The table below lists the density and lattice parameter a of 8 crystals of the CsCl type, calculated with LDA in VASP 6.6.1. Note the mean atomic mass column: it comes straight from the formula rather than from the calculations.

| crystal | density (g/cm³) | a (Å) | mean atomic mass (u) |
|---|---|---|---|
| BeCo | 6.9 | 2.5391 | 34 |
| TiRu | 8.9 | 3.0232 | 74 |
| TiPd | 8.6 | 3.1046 | 77 |
| MgSc | 2.7 | 3.5072 | 35 |
| LaIn | 7.3 | 3.8569 | 127 |
| SrTl | 7.8 | 3.9546 | 146 |
| CsCl | 4.4 | 3.9767 | 84 |
| KI | 3.9 | 4.1255 | 83 |

Crystals with a larger lattice parameter a tend to have a higher mean atomic mass as well, although the trend is not perfect. KI and LaIn go against this tendency. The lattice parameter a is larger for KI (4.1255 Å) than for LaIn (3.8569 Å), whereas the mean atomic mass of KI, 83 u, is lower than that of LaIn, 127 u. A similar lattice parameter a does not imply a similar mean atomic mass. For SrTl and CsCl the lattice parameters a are 3.9546 Å and 3.9767 Å, whereas the mean atomic masses are 146 u and 84 u. KI has the largest lattice parameter a in the table, at 4.1255 Å, whereas the smallest lattice parameter a belongs to BeCo, at 2.5391 Å.